Computed band gap and effective electron mass for a set of crystals of space group P4/mmm

For 16 crystals of space group P4/mmm, the band gap and effective electron mass were calculated with GLLB-SC using GPAW, and the results are collected in the table below. All structures were first relaxed with PBEsol and then used unchanged in the calculations. The mean atomic mass is derived from the formula alone and is included for reference. It should be borne in mind that calculations of this kind leave open whether each crystal can be made, as some exist only on paper.

<table>
<tr><th>crystal</th><th>mean atomic mass (u)</th><th>band gap (eV)</th><th>electron mass (mₑ)</th></tr>
<tr><td>BaPbTe2</td><td>149.93</td><td>2.1</td><td>0.18</td></tr>
<tr><td>Ba2TeS</td><td>108.58</td><td>3.3</td><td>0.38</td></tr>
<tr><td>Cs3KIBrCl2</td><td>89.44</td><td>7.8</td><td>0.44</td></tr>
<tr><td>CsKICl</td><td>83.59</td><td>7.8</td><td>0.45</td></tr>
<tr><td>ZrPbSeO2</td><td>81.88</td><td>1.9</td><td>0.16</td></tr>
<tr><td>BaSrHf2O6</td><td>67.79</td><td>6.7</td><td>0.55</td></tr>
<tr><td>Ba2ZrPbO6</td><td>66.91</td><td>1.5</td><td>0.27</td></tr>
<tr><td>CdPbF4</td><td>65.93</td><td>5.2</td><td>0.54</td></tr>
<tr><td>Ba2ZrHfO6</td><td>64.04</td><td>6.3</td><td>0.56</td></tr>
<tr><td>Cs4TiSnCl12</td><td>62.42</td><td>4.1</td><td>4.66</td></tr>
<tr><td>BaCdF4</td><td>54.29</td><td>7.6</td><td>0.65</td></tr>
<tr><td>Sr2HfTiO6</td><td>49.76</td><td>4.8</td><td>0.89</td></tr>
<tr><td>Ca6SbPN2</td><td>42.12</td><td>1.9</td><td>0.30</td></tr>
<tr><td>Ca6AsPN2</td><td>37.44</td><td>2.3</td><td>0.35</td></tr>
<tr><td>BaCaTi2O6</td><td>36.91</td><td>3.9</td><td>0.74</td></tr>
<tr><td>ScAlN2</td><td>24.99</td><td>2.3</td><td>0.35</td></tr>
</table>

- The 3 crystals that contain chlorine have a mean band gap of 6.6 eV, compared with 3.8 eV for the rest.
- On the whole, the effective electron mass tends to rise with the band gap.
- Compare Cs3KIBrCl2 with Cs4TiSnCl12: the former has the larger band gap, at 7.8 eV against 4.1 eV, but its effective electron mass of 0.44 mₑ is smaller than the 4.66 mₑ of Cs4TiSnCl12.